# Band gaps of crystals that contain lead

For 8 crystals that contain lead, the band gaps were calculated with vdW-DF-C09, using SIESTA, and are listed in the table. The structures used here come from an earlier relaxation with r2SCAN. The mean atomic mass is not a result of the calculations. It follows directly from the formula.

\begin{tabular}{lrrr}
\hline
crystal & structure & mean atomic mass (u) & band gap (eV) \\
\hline
TaPb2BiO6 & P4/mmm & 90.03 & 0.000 \\
Sn3PbO8 & Immm & 57.61 & 0.000 \\
SrZrVPbO6 & F-43m & 53.30 & 0.000 \\
PbS & rock salt & 119.63 & 0.431 \\
LaTaPb2O6 & P4/mmm & 83.03 & 0.000 \\
Ba2SrHf4PbO12 & I4/mmm & 73.77 & 3.692 \\
TiSnPb2O6 & R3m & 67.70 & 2.586 \\
HfPbO3 & Amm2 & 86.74 & 2.600 \\
\hline
\end{tabular}

Knowing the mean atomic mass of a crystal here says little about its band gap.

Some of these crystals exist only on paper, and calculations of this kind do not show which of them can be made.